**Crystals that contain oxygen compared by mean nearest-neighbour distance and minimum optical phonon frequency**

The following table gives calculated mean nearest-neighbour distance and minimum optical phonon frequency for 15 crystals that contain oxygen. The calculations used PBE+D3(BJ) and were carried out in VASP.

| crystal | structure | mean nearest-neighbour distance (Å) | min. optical phonon at Γ (cm⁻¹) |
|---|---|---|---|
| MgZnH4O4 | C2/m | 1.1990 | 146.2 |
| YAlO3 | P3m1 | 1.9634 | 137.1 |
| MgZnO2 | P3m1 | 1.9795 | 128.9 |
| CdSnO2 | I4mm | 2.1824 | 116.6 |
| NbIBrO | C2 | 2.2885 | 62.3 |
| LiIO4 | I4_1/a | 1.8553 | 60.7 |
| ZnAl2SnO6 | P-3m1 | 1.8990 | 53.5 |
| ZnSnO2 | P3m1 | 2.0675 | 52.4 |
| SbOF | Pna2_1 | 2.0084 | 48.8 |
| SnO2 | P6_3mc | 2.1170 | 44.9 |
| HgO | P3_221 | 2.0715 | 37.8 |
| Ag2SO4 | Fddd | 1.7393 | 21.4 |
| LiNbSb2O6 | P4mm | 2.0374 | -117.6 |
| NbCuSe2O7 | Cmcm | 1.8192 | -151.3 |
| NbAuSe2O7 | Cmcm | 1.8371 | -152.6 |

There is no clear connection here between minimum optical phonon frequency and mean nearest-neighbour distance. The mean nearest-neighbour distance spans a range from 1.1990 Å for MgZnH4O4 up to 2.2885 Å for NbIBrO.

A reminder for anyone new to these tables: phonon frequencies printed as negative numbers are imaginary frequencies. Their presence tells us that the structure is not stable in this form. Calculations of this kind do not tell us whether all of these crystals can be made, and some of them exist only on paper.